# Calculated mean nearest-neighbour distance, formation energy and density of states near the Fermi level of crystals that contain germanium

What follows is a table of mean nearest-neighbour distance, formation energy and density of states near the Fermi level for 14 crystals that contain germanium, computed with GPAW 26.7.0 at the PBEsol level.

```
crystal              mean nearest-neighbour distance (Å)  formation energy (eV/atom)  DOS within 0.2 eV of the Fermi level (states/eV per atom)
GeSn3 (C2/m)                                      2.8029                      0.0483                                                      0.449
Li4InGe (P-6m2)                                   2.6337                     -0.2436                                                      0.321
TaGe2 (Fddd)                                      2.6264                     -0.2793                                                      0.398
WMo2Si5Ge (Cm)                                    2.5978                     -0.4770                                                      0.097
Ge5Sn2Pb (P3m1)                                   2.5385                      0.1097                                                      0.115
Hf3Co3SiGe2 (P-62m)                               2.5026                     -0.7593                                                      0.685
PtIr3Ge4 (Pm)                                     2.4729                     -0.4136                                                      0.332
Pt4Si3Ge (Pm)                                     2.4346                     -0.6600                                                      0.230
V6AlGe (Pm-3)                                     2.4291                     -0.2555                                                      1.675
WSiGe2 (P-4m2)                                    2.4228                      0.9540                                                      0.987
CoNiPd2Ge4 (Pm)                                   2.3941                     -0.3901                                                      0.326
Ni4SiGe (P-6m2)                                   2.3261                     -0.4435                                                      0.578
CoCuSiGe (Pm)                                     2.3101                     -0.2235                                                      0.350
Si4Ge4SnC (Cm)                                    2.2378                      0.1995                                                      0.079
```

The formation energies do not follow the mean nearest-neighbour distances in any clear way across this set. Among the crystals listed, the largest mean nearest-neighbour distance belongs to GeSn3 (2.8029 Å) and the smallest mean nearest-neighbour distance to Si4Ge4SnC (2.2378 Å).